For 6 crystals with the cubic perovskite structure that contain iodine, the table gives the lattice parameter a and density. These values come from calculations with PBEsol, carried out in CP2K. The mean atomic mass comes straight from the formula and is not an outcome of the calculations.

| crystal | a (Å) | mean atomic mass (u) | density (g/cm³) |
|---|---|---|---|
| KCdI3 | 5.923 | 106 | 4.3 |
| KSnI3 | 6.202 | 108 | 3.7 |
| KGeI3 | 5.885 | 98 | 4.0 |
| CsSnI3 | 6.239 | 126 | 4.3 |
| CsPbI3 | 6.311 | 144 | 4.8 |
| CsTiI3 | 5.751 | 112 | 4.9 |

The lattice parameter a spans from 5.751 Å for CsTiI3 up to 6.311 Å for CsPbI3. As a rule, though not a strict one, the crystals with a larger lattice parameter a are also those with a higher mean atomic mass. One exception is KCdI3 compared with CsTiI3. Although the lattice parameter a of KCdI3 is larger, at 5.923 Å against 5.751 Å, its mean atomic mass of 106 u is lower than the 112 u of CsTiI3.